Calculated distance to the site's neighbours, change in volume per atom and maximum gap near the Fermi level of point defects in crystals that contain phosphorus

Each of the 9 point defects in crystals that contain phosphorus in the table was calculated with PBEsol in GPAW 26.7.0, and the columns give the resulting distance to the site's neighbours, change in volume per atom and maximum gap near the Fermi level.

```
crystal     crystal structure                                                              defect  mean distance to neighbours (Å)  change in volume (%)  max. gap near the Fermi level (eV)
B3PN2                      Cm                                           S-doped, cell of 36 atoms                             1.89                   3.5                                 0.6
Al2In2AsP3                 Pm                                          Te-doped, cell of 32 atoms                             2.75                   1.6                                 0.9
AlGa3As3P                  Cm                                                            8.33% Ge                             2.48                   0.9                                 0.8
ZnSiAsP                    Cc                                          Ge-doped, cell of 32 atoms                             2.38                   0.6                                 1.0
B5As2P3                  Imm2                                                             6.67% S                             2.00                  −0.1                                 0.8
Al4As3P                  Pmm2  S-doped, −2.4% biaxial strain in the (001) plane, cell of 32 atoms                             2.42                  −0.1                                 0.9
Al2In3AsP4                 Cm                                          Hg-doped, cell of 30 atoms                             2.54                  −0.2                                 1.0
Al2PN                      Cm                                                            16.7% Zn                             1.98                  −0.3                                 1.1
Al5As3P2                  R3m                                          Se-doped, cell of 30 atoms                             2.53                  −0.4                                 1.2
```

- Most crystals with a larger change in volume per atom show a smaller maximum gap near the Fermi level, although the pattern is not strict.
- The tendency does not hold for Te-doped Al2In2AsP3 and B5As2P3 with 6.67% S. With 1.6 % against −0.1 %, Te-doped Al2In2AsP3 leads in change in volume per atom, while its maximum gap near the Fermi level of 0.9 eV is larger than the 0.8 eV of B5As2P3 with 6.67% S.
- The largest maximum gap near the Fermi level in the table belongs to Se-doped Al5As3P2 (1.2 eV), the smallest to S-doped B3PN2 (0.6 eV).
- A mean maximum gap near the Fermi level of 1.0 eV holds for the 6 crystals that contain aluminium, and a mean of 0.8 eV for all others.